Crystals that contain sulfur: calculated minimum direct gaps

Calculated values of the minimum direct gaps are reported for 15 crystals that contain sulfur. VASP 6.6.1 was used throughout, with G0W0@PBE as the method. The structures used here were obtained from a preceding relaxation with PBE+D3(BJ). Unlike the other columns, the mean atomic mass is determined by the composition alone and was not calculated.

| crystal | structure | mean atomic mass (u) | minimum direct gap (eV) |
|---|---|---|---|
| W3MoSe6S2 | Pm | 98.8 | 1.512 |
| ZrHf2Se5S | P3m1 | 97.2 | 1.764 |
| SbAsTe2S | R3m | 96.8 | 0.428 |
| HfSeS | R3m | 96.5 | 1.727 |
| W4Se3S5 | P1 | 94.4 | 1.501 |
| Hf4SeS7 | P3m1 | 84.8 | 1.648 |
| GaInSeS | P-3m1 | 73.9 | 1.423 |
| ZrSnSe2S2 | P3m1 | 72.0 | 1.913 |
| Mo4Se3S5 | Pm | 65.1 | 1.541 |
| GaInS2 | R3m | 62.2 | 1.870 |
| Zr2SeS3 | P3m1 | 59.6 | 1.844 |
| MoS2 | P6_3/mmc | 53.4 | 2.220 |
| TiSnS4 | P-3m1 | 49.1 | 1.609 |
| TiSiS4 | P-4m2 | 34.0 | 2.601 |
| AlPS4 | P-42c | 31.0 | 4.427 |

Of all entries, AlPS4 shows the largest minimum direct gap (4.427 eV) and SbAsTe2S the smallest (0.428 eV). Crystals with a higher mean atomic mass tend to have a smaller minimum direct gap. A deviation is observed for ZrHf2Se5S compared with GaInSeS. Its mean atomic mass is higher (97.2 u against 73.9 u), but its minimum direct gap (1.764 eV) is larger than that of GaInSeS (1.423 eV).